## Crystals that contain nickel: mean nearest-neighbour distance and density

None of the numbers in this table were measured. They are the mean nearest-neighbour distance and density of 17 crystals that contain nickel, computed with PBEsol in VASP. Unlike the other columns, the mean atomic mass requires no calculation of the crystal. The formula alone fixes it.

| crystal | structure | mean nearest-neighbour distance (Å) | density (g/cm³) | mean atomic mass (u) |
|---|---|---|---|---|
| NiBi4 | P4/nbm | 2.834 | 11.3 | 178.92 |
| FeCoNi4Pt6 | I4/mmm | 2.611 | 16.3 | 126.67 |
| In8CdNi | C222 | 2.683 | 7.6 | 108.97 |
| CoNiSn4 | P4/mmm | 2.656 | 8.5 | 98.74 |
| NiPd | Imma | 2.589 | 10.8 | 82.56 |
| NiCuSn | I4mm | 2.592 | 9.4 | 80.32 |
| Fe2Co3Ni2Pt | Fmm2 | 2.478 | 11.1 | 75.12 |
| FeCoNiPd | Pmm2 | 2.482 | 9.9 | 69.97 |
| Al4Co2NiIr | P4/mmm | 2.485 | 8.2 | 59.59 |
| FeCoNi6 | Pmm2 | 2.445 | 9.2 | 58.37 |
| ZrNiSi2 | Pmm2 | 2.436 | 5.8 | 51.52 |
| AlNi3 | Cu3Au type | 2.488 | 7.7 | 50.77 |
| LiZn2Ni | Heusler | 2.503 | 6.8 | 49.10 |
| TiNiSi | Pnma | 2.375 | 5.8 | 44.88 |
| InNi2AsO6 | R3 | 1.930 | 6.5 | 40.31 |
| Co3NiSi8 | R-3m | 2.283 | 5.1 | 38.35 |
| NiAsO3 | R-3c | 1.847 | 5.7 | 36.32 |

- Of all the crystals in the table, NiBi4 has the largest mean nearest-neighbour distance, at 2.834 Å, and NiAsO3 has the smallest, at 1.847 Å.
- The mean nearest-neighbour distance and the mean atomic mass are broadly linked, in that crystals with a larger mean nearest-neighbour distance mostly show a higher mean atomic mass.
- Compare LiZn2Ni and Fe2Co3Ni2Pt: the mean nearest-neighbour distance is larger for LiZn2Ni (2.503 Å, against 2.478 Å), while the mean atomic mass is lower (49.10 u, against 75.12 u).
- Likewise, when AlNi3 is compared with FeCoNiPd, the mean nearest-neighbour distance is larger for AlNi3 (2.488 Å, against 2.482 Å for FeCoNiPd), but the mean atomic mass of AlNi3 is lower than that of FeCoNiPd, with 50.77 u against 69.97 u.